Point defects in crystals that contain carbon: density of states near the Fermi level, defect formation energy and outward shift of the neighbours

This table covers density of states near the Fermi level, defect formation energy and outward shift of the neighbours for 12 point defects in crystals that contain carbon. The numbers come from calculations. They were run in CP2K 2026.2 with PBE.

```
crystal	crystal structure	defect	DOS within 0.4 eV of the Fermi level (states/eV per atom)	defect formation energy (eV)	mean outward shift of neighbours (Å)
Si4GeC	P3m1	C vacancy, cell of 23 atoms	0.15	-1.4	-0.23
Si2GeC	P3m1	Ge vacancy (site 2 of 3), cell of 35 atoms	0.15	-0.4	-0.46
Si3Ge2SnC2	P3m1	Si-on-Ge antisite (3-fold site), cell of 32 atoms	0.09	-0.2	-0.03
Si3Ge2Sn2C3	P3m1	Si-on-Ge antisite (3-fold site), cell of 30 atoms	0.07	-0.2	-0.04
Si3Ge4C	P3m1	Ge-on-Si antisite (site 3 of 3), cell of 32 atoms	0.09	0.1	0.04
Ge3C	P3m1	Ge vacancy (site 6 of 6), cell of 31 atoms	0.19	0.5	0.00
Si5Ge2C3	R3m	Ge-on-Si antisite (site 1 of 5), cell of 30 atoms	0.23	0.7	0.08
TaC	P6_3mc	C vacancy (site 2 of 2), cell of 31 atoms	0.42	1.4	-0.19
TaSiC2	P6_3mc	C vacancy (next to 3 Si and 1 Ta), cell of 31 atoms	0.40	2.0	-0.12
Si2Ge3C	Cm	Si vacancy (next to 1 C), cell of 35 atoms	0.20	2.1	0.34
Si5Ge2SnC4	Cm	Si vacancy (site 1 of 5), cell of 23 atoms	0.17	2.6	0.81
NbW2CN2	P3m1	W vacancy (next to 3 C and 3 N), cell of 23 atoms	0.31	2.7	0.07
```

A larger outward shift of the neighbours mostly goes with a higher defect formation energy. The link is not strict. The Ge-on-Si antisite in Si3Ge4C and the C vacancy in TaSiC2 break this trend. The Ge-on-Si antisite in Si3Ge4C has the larger outward shift of the neighbours of the two, 0.04 Å against −0.12 Å. Yet its defect formation energy is lower: 0.1 eV against 2.0 eV. Averages help here. The 3 crystals that contain tin reach a mean outward shift of the neighbours of 0.25 Å. The rest give a mean of −0.05 Å. All defects here carry no charge. Atoms are exchanged with the pure elements.